## Crystals of space group I4/mmm, maximum atomic spin moment, density of states near the Fermi level and degree of spin polarisation near the Fermi level

The table below lists 14 crystals of space group I4/mmm with their maximum atomic spin moment, density of states near the Fermi level and degree of spin polarisation near the Fermi level. All values were calculated with PBEsol in VASP.

\begin{tabular}{lrrr}
\hline
crystal & max. spin moment of an atom (μB) & DOS within 0.2 eV of the Fermi level (states/eV per atom) & degree of spin polarisation (\%) \\
\hline
Zn2Ni5Cu & 0.3 & 1.10 & 22 \\
NbRu2N3 & 0.3 & 0.61 & 15 \\
Ce2MnN2Cl2 & 0.5 & 1.47 & 59 \\
Nb2VN3 & 0.7 & 0.62 & 12 \\
NiCu2Ru & 1.0 & 1.20 & 52 \\
Pr2ZnO4 & 1.8 & 1.85 & 98 \\
CaMn2Ge2 & 2.2 & 0.57 & 29 \\
La2Co2Se2O3 & 2.2 & 0.59 & 25 \\
SrVBi2 & 2.5 & 0.56 & 44 \\
Fe2Pd & 2.7 & 0.82 & 60 \\
Mn4CdP4S & 3.0 & 0.64 & 39 \\
NdPd2Si2 & 3.0 & 1.42 & 54 \\
HoOs2Sn2 & 3.5 & 1.49 & 46 \\
GdPt2Si2 & 6.8 & 0.65 & 13 \\
\hline
\end{tabular}

Averaged over the 3 crystals that contain nitrogen, the maximum atomic spin moment is 0.5 μB. For the remaining crystals the mean is 2.6 μB. In this table, the degree of spin polarisation near the Fermi level and the maximum atomic spin moment show no clear relation.